We consider 16 crystals that contain zirconium. For each of them, mean nearest-neighbour distance and density were calculated with PBE, using VASP 6.6.1.

| crystal | structure | mean nearest-neighbour distance (Å) | density (g/cm³) |
|---|---|---|---|
| Mg3Zr | Cu3Au type | 3.1513 | 3.079 |
| ZrTiS4 | P2_1 | 2.4507 | 3.804 |
| LiZr2GaO6 | P4/mmm | 2.2182 | 4.220 |
| ZrSiGeC | R3m | 2.1018 | 4.490 |
| ZrNb3O8 | Cm | 1.9614 | 4.862 |
| ZrTiCo2O6 | R3 | 1.9853 | 5.306 |
| Zr2TiNbSi4 | Pm | 2.5482 | 5.485 |
| Zr2HfGeO8 | Cm | 1.9962 | 5.713 |
| ZrTiSiGe | Pmmm | 2.7031 | 5.780 |
| Zr3Sn3N8 | R-3m | 2.1282 | 6.394 |
| ZrVN | Pmn2_1 | 2.0977 | 6.542 |
| Zr3HfO8 | I-42m | 2.0722 | 7.000 |
| ZrTe | NiAs type | 2.9352 | 7.532 |
| ZrTaSi2 | Pmmn | 2.6391 | 7.921 |
| Lu3ZrN4 | Pm-3m | 2.3554 | 10.676 |
| ZrTa2N3 | C2/m | 2.2023 | 12.244 |

We look for a trend between the density and the mean nearest-neighbour distance. This table shows none. The highest density in the table belongs to ZrTa2N3, at 12.244 g/cm³. The lowest belongs to Mg3Zr, at 3.079 g/cm³. Take Zr2HfGeO8 (density 5.713 g/cm³) and ZrTiSiGe (density 5.780 g/cm³). These values are close. The mean nearest-neighbour distances, 1.9962 Å and 2.7031 Å, are not. The volumes here come from PBE, which usually makes them slightly larger than measured. The densities are then slightly too low.